### Calculated surface energy and mean nearest-neighbour distance for films with (11-20) faces that contain oxygen

Each row is one of 8 films with (11-20) faces that contain oxygen, with its calculated surface energy and mean nearest-neighbour distance. The method was SevenNet-l3i5+D3(BJ), and the program was SevenNet 0.13.0.

```
crystal          crystal structure    film  surface energy (J/m²)  mean nearest-neighbour distance (Å)
MgSiO3(11-20)                  R3c   9.7 Å                   1.63                                 1.74
ScAlO3(11-20)                  R3m  11.2 Å                   1.64                                 1.88
CuScO2(11-20)             P6_3/mmc   8.0 Å                   1.33                                 1.89
LiTaO3(11-20)                  R3c   7.7 Å                   1.59                                 1.91
Zn3CdO4(11-20)                P3m1   5.0 Å                   1.04                                 1.95
AlInCdO4(11-20)                R3m   5.0 Å                   1.22                                 1.96
Sc2O3(11-20)                   R3m   6.8 Å                   1.32                                 1.99
ScInCdO4(11-20)                R3m   8.5 Å                   1.18                                 2.10
```

The surface energy of ScAlO3(11-20) is the highest here, at 1.64 J/m². That of Zn3CdO4(11-20) is the lowest, at 1.04 J/m². Crystals with a larger mean nearest-neighbour distance tend to have a lower surface energy. Sc2O3(11-20) breaks the tendency. With 1.99 Å, its mean nearest-neighbour distance is larger than the 1.95 Å of Zn3CdO4(11-20). Its surface energy of 1.32 J/m² is higher than the 1.04 J/m² of Zn3CdO4(11-20). The 3 crystals that contain cadmium have a mean surface energy of 1.15 J/m². The others average 1.50 J/m².